**Mean nearest-neighbour distance and band gap of crystals of space group I4/mmm that contain oxygen**

The table contains 19 crystals of space group I4/mmm that contain oxygen together with their mean nearest-neighbour distance and band gap, which were calculated with r2SCAN in the unnamed plane-wave code. The mean atomic mass was not calculated in the runs. It was worked out from the chemical formula.

```
crystal,mean nearest-neighbour distance (Å),band gap (eV),mean atomic mass (u)
V2Pb3O7,2.104,0.00,69.6
La2YO2,2.703,0.00,79.7
VO2,1.764,0.00,27.6
Sr2CrO4,2.087,0.00,41.6
BaSrNbAlO6,2.112,0.79,44.1
Ti2N2O,1.884,0.99,27.9
In2Ge3O6,2.008,1.06,49.4
Bi2SO2,2.487,1.21,96.4
La2Mn2Se2O3,2.366,1.31,66.0
LiCuO,1.873,1.49,28.8
KCuO,2.112,1.60,39.5
HfTi3O8,2.097,1.67,37.5
Ba4Zr2SnPbO12,2.258,1.76,62.5
Zr2N2O,2.042,2.04,45.3
Hf2N2O,2.021,2.34,80.2
Sr3Ti2O7,2.111,2.35,39.2
Na2La2Ti3O10,2.003,2.59,36.9
Y2SeO2,2.433,2.62,57.8
Ba2SnO4,2.235,3.45,65.3
```

The band gap increased steadily along the series Ti2N2O 0.99 eV, Zr2N2O 2.04 eV, Hf2N2O 2.34 eV, in which one element moved down its group. Across the table, the band gap did not follow the mean nearest-neighbour distance in any clear way. V2Pb3O7 (2.104 Å) and HfTi3O8 (2.097 Å) were nearly matched in mean nearest-neighbour distance, but not in band gap, where V2Pb3O7 had 0.00 eV and HfTi3O8 had 1.67 eV.